**Table of formation energy, mean nearest-neighbour distance and density of states near the Fermi level for crystals of space group R3**

We calculate the formation energy, mean nearest-neighbour distance and density of states near the Fermi level of 12 crystals of space group R3 with PBEsol in VASP 6.6.1, and the table below gives the results.

```
crystal     formation energy (eV/atom)  mean nearest-neighbour distance (Å)  DOS within 0.2 eV of the Fermi level (states/eV per atom)
Ti3Nb3SnSb                     -0.3402                                 2.67                                                        1.4
Zr3Nb3SnSb                     -0.3130                                 2.77                                                        1.4
Hf3Nb3SnSb                     -0.2595                                 2.76                                                        1.3
TaWMoAs3                       -0.2586                                 2.56                                                        0.6
Ir3RuSi3Ge                     -0.5106                                 2.50                                                        0.6
ScTiGa2O6                      -2.5497                                 1.95                                                        0.5
GaFe2BiO6                      -1.3630                                 1.97                                                        0.5
Pd3PtSi4                       -0.4634                                 2.50                                                        0.4
TiIn3O6                        -1.9591                                 2.05                                                        0.3
CdCuSiGeO6                     -1.6517                                 1.87                                                        0.3
Al3Pd3PtGe                     -0.8410                                 2.57                                                        0.2
GaHgSn2O6                      -1.3755                                 2.07                                                        0.1
```

The density of states near the Fermi level tends to rise with the formation energy: where the formation energy is higher, the density of states near the Fermi level is mostly higher too. The tendency does not hold for Al3Pd3PtGe and ScTiGa2O6. Although Al3Pd3PtGe has the higher formation energy of the two, -0.8410 eV/atom against -2.5497 eV/atom, its density of states near the Fermi level of 0.2 states/eV per atom is lower than the 0.5 states/eV per atom of ScTiGa2O6. The comparison of TaWMoAs3 with Ti3Nb3SnSb gives a further exception. Although TaWMoAs3 has the higher formation energy, with -0.2586 eV/atom against -0.3402 eV/atom, its density of states near the Fermi level (0.6 states/eV per atom) is lower than the value for Ti3Nb3SnSb (1.4 states/eV per atom). Calculations of this kind do not show whether all of these crystals can be made, and some exist only on paper.